**Computed maximum atomic spin moment and change in volume per atom for point defects in crystals that contain strontium**

The maximum atomic spin moment and change in volume per atom shown here for 17 point defects in crystals that contain strontium were not measured but calculated, with PBE as implemented in VASP.

```json
[
  {"crystal": "SrFeO3", "crystal structure": "cubic perovskite", "defect": "14.3% La", "max. spin moment of an atom (μB)": 2.83, "change in volume (%)": 0.05},
  {"crystal": "Ba2SrTi3O9", "crystal structure": "Cm", "defect": "Fe-doped, cell of 30 atoms", "max. spin moment of an atom (μB)": 3.06, "change in volume (%)": -0.53},
  {"crystal": "KSrVO4", "crystal structure": "Pnma", "defect": "Y-doped, cell of 28 atoms", "max. spin moment of an atom (μB)": 0.50, "change in volume (%)": -1.36},
  {"crystal": "SrZrO3", "crystal structure": "cubic perovskite", "defect": "4.17% N", "max. spin moment of an atom (μB)": 0.39, "change in volume (%)": 0.45},
  {"crystal": "BaSrHfTaO6", "crystal structure": "F-43m", "defect": "Cr-doped, cell of 40 atoms", "max. spin moment of an atom (μB)": 2.59, "change in volume (%)": -1.21},
  {"crystal": "SrCl2", "crystal structure": "fluorite", "defect": "25% Se", "max. spin moment of an atom (μB)": 0.46, "change in volume (%)": 4.48},
  {"crystal": "BaSrTi2O6", "crystal structure": "Amm2", "defect": "4.17% P", "max. spin moment of an atom (μB)": 0.32, "change in volume (%)": 5.14},
  {"crystal": "SrCo2As2", "crystal structure": "I4/mmm", "defect": "25% Si", "max. spin moment of an atom (μB)": 0.59, "change in volume (%)": -3.28},
  {"crystal": "Sr2LaFeO6", "crystal structure": "R-3", "defect": "K-doped, cell of 30 atoms", "max. spin moment of an atom (μB)": 2.42, "change in volume (%)": 0.77},
  {"crystal": "SrRu2PbO6", "crystal structure": "Imm2", "defect": "4.17% N", "max. spin moment of an atom (μB)": 1.28, "change in volume (%)": -0.06},
  {"crystal": "Sr2HfRuO6", "crystal structure": "I4/m", "defect": "16.7% Cl", "max. spin moment of an atom (μB)": 0.72, "change in volume (%)": 18.34},
  {"crystal": "SrRuO3", "crystal structure": "Imma", "defect": "16.7% Cl", "max. spin moment of an atom (μB)": 1.00, "change in volume (%)": 11.95},
  {"crystal": "Sr2Co2O5", "crystal structure": "P4/mmm", "defect": "25% Mn", "max. spin moment of an atom (μB)": 3.46, "change in volume (%)": 1.19},
  {"crystal": "Sr", "crystal structure": "fcc", "defect": "12.5% La", "max. spin moment of an atom (μB)": 0.28, "change in volume (%)": -4.19},
  {"crystal": "Sr2NCl", "crystal structure": "R-3m", "defect": "In-doped, cell of 28 atoms", "max. spin moment of an atom (μB)": 0.21, "change in volume (%)": -0.62},
  {"crystal": "BaSrRu2O6", "crystal structure": "Imm2", "defect": "8.33% N", "max. spin moment of an atom (μB)": 1.34, "change in volume (%)": -0.28},
  {"crystal": "Sr3CrN3", "crystal structure": "P6_3/m", "defect": "In-doped, cell of 28 atoms", "max. spin moment of an atom (μB)": 0.06, "change in volume (%)": 1.74}
]
```

No clear relation between the maximum atomic spin moment and the change in volume per atom was evident in this table. Averaged over the 12 crystals that contain oxygen, the maximum atomic spin moment was 1.66 μB, compared with 0.32 μB for the remaining crystals.